### Calculated maximum atomic spin moment, density of states near the Fermi level and work function of films that contain cobalt

The calculations used RPBE as implemented in GPAW 26.7.0. They were carried out for 6 films that contain cobalt. The table gives the resulting maximum atomic spin moment, density of states near the Fermi level and work function. The crystal structures had been relaxed with PBE before these calculations.

| crystal | crystal structure | film | max. spin moment of an atom (μB) | DOS within 0.2 eV of the Fermi level (states/eV per atom) | work function (eV) |
|---|---|---|---|---|---|
| CoRh(11-20) | WC type | 5.3 Å | 2.09 | 1.29 | 4.3 |
| FeCo2(0001) | – | 12 Å, Co at the surface | 2.52 | 1.24 | 4.8 |
| VCo2Sn(110) | Heusler | 6.4 Å | 0.93 | 1.15 | 4.3 |
| Co5Cu2(001) | – | 12 Å, Cu at the surface | 1.70 | 1.02 | 3.9 |
| Co2Cu(001) | C2/m | 11.3 Å | 1.83 | 0.95 | 4.3 |
| FeCoPt(0001) | – | 12 Å, Pt at the surface | 2.73 | 0.77 | 4.9 |

The density of states near the Fermi level ranges from 0.77 states/eV per atom for FeCoPt(0001) to 1.29 states/eV per atom for CoRh(11-20). The work function and the density of states near the Fermi level show no clear relation in this table.